### Calculated effective hole mass and minimum direct gap of crystals that contain aluminium

For 14 crystals that contain aluminium I computed the effective hole mass and minimum direct gap with PBEsol. The calculations were carried out in CP2K, and the table summarizes the results. All calculations start from structures that I relaxed previously with r2SCAN. The mean atomic mass is given for reference and comes from the chemical formula, not from any calculation.

| crystal | hole mass (mₑ) | mean atomic mass (u) | minimum direct gap (eV) |
|---|---|---|---|
| Y2Sc3Al2InN8 (Pmm2) | 0.42 | 37.1 | 0.6 |
| Al2In3As3P2 (Cm) | 0.14 | 68.5 | 0.8 |
| AlGa3As3P (Amm2) | 0.14 | 61.5 | 0.8 |
| AlBAs2 (I2_12_12_1) | 0.28 | 46.9 | 0.8 |
| AlGa4InN6 (P3m1) | 0.54 | 42.1 | 0.8 |
| AlGa2In2P5 (Cm) | 0.20 | 55.1 | 1.2 |
| Al3AsP2 (P-4m2) | 0.32 | 36.3 | 1.4 |
| AlGa5P6 (C222) | 0.22 | 46.8 | 1.5 |
| BaTiAl2O6 (I-42m) | 1.10 | 33.5 | 1.8 |
| AlGa5N6 (R3) | 0.45 | 38.3 | 2.2 |
| LaMgAlO4 (I4mm) | 1.76 | 36.3 | 2.6 |
| ZrAl2PbO6 (I-42m) | 0.71 | 44.8 | 2.7 |
| BaZrAl2O6 (R32) | 1.00 | 37.9 | 3.1 |
| BaHfAl2O6 (I-42m) | 0.95 | 46.6 | 3.4 |

- On the whole, the mean atomic mass falls as the effective hole mass rises: where the effective hole mass is larger, the mean atomic mass is mostly lower.
- The trend breaks down for BaHfAl2O6 relative to Al3AsP2. Its effective hole mass is larger, at 0.95 mₑ against 0.32 mₑ, but its mean atomic mass is higher, at 46.6 u against 36.3 u.
- Splitting the table, the 5 crystals that contain oxygen average 1.10 mₑ in effective hole mass, while the others average 0.30 mₑ.